The table holds 9 crystals that contain tantalum. It lists their volume per atom and density. Quantum ESPRESSO was used to compute these with vdW-DF3-opt1. The mean atomic mass is not a calculated result. It follows from the formula.

```json
[
  {"crystal": "Ta2V", "structure": "I4/mmm", "volume per atom (Å³)": 16.16, "density (g/cm³)": 14.14, "mean atomic mass (u)": 137.61},
  {"crystal": "TiTa", "structure": "WC type", "volume per atom (Å³)": 17.46, "density (g/cm³)": 10.88, "mean atomic mass (u)": 114.41},
  {"crystal": "TiTa", "structure": "P-3m1", "volume per atom (Å³)": 17.47, "density (g/cm³)": 10.88, "mean atomic mass (u)": 114.41},
  {"crystal": "TaNb2Ge6", "structure": "C222", "volume per atom (Å³)": 15.99, "density (g/cm³)": 9.26, "mean atomic mass (u)": 89.17},
  {"crystal": "Ta2PdO6", "structure": "P4_2/mnm", "volume per atom (Å³)": 11.97, "density (g/cm³)": 8.70, "mean atomic mass (u)": 62.70},
  {"crystal": "Zr2TaGe6", "structure": "C222", "volume per atom (Å³)": 17.10, "density (g/cm³)": 8.62, "mean atomic mass (u)": 88.80},
  {"crystal": "Y2TaN3O", "structure": "Immm", "volume per atom (Å³)": 13.47, "density (g/cm³)": 7.34, "mean atomic mass (u)": 59.54},
  {"crystal": "TaNb2Al7Co2", "structure": "Cm", "volume per atom (Å³)": 14.79, "density (g/cm³)": 6.30, "mean atomic mass (u)": 56.13},
  {"crystal": "TaNb2Al7Ni2", "structure": "Cm", "volume per atom (Å³)": 14.95, "density (g/cm³)": 6.23, "mean atomic mass (u)": 56.09}
]
```

The density ranges from 6.23 g/cm³ to 14.14 g/cm³. The low end is TaNb2Al7Ni2. The high end is Ta2V. The mean atomic mass mostly grows with the density. A few crystals may break this pattern. An exception: Ta2PdO6 has a density of 8.70 g/cm³, above the 8.62 g/cm³ of Zr2TaGe6. Its mean atomic mass, 62.70 u, is lower than the 88.80 u of Zr2TaGe6.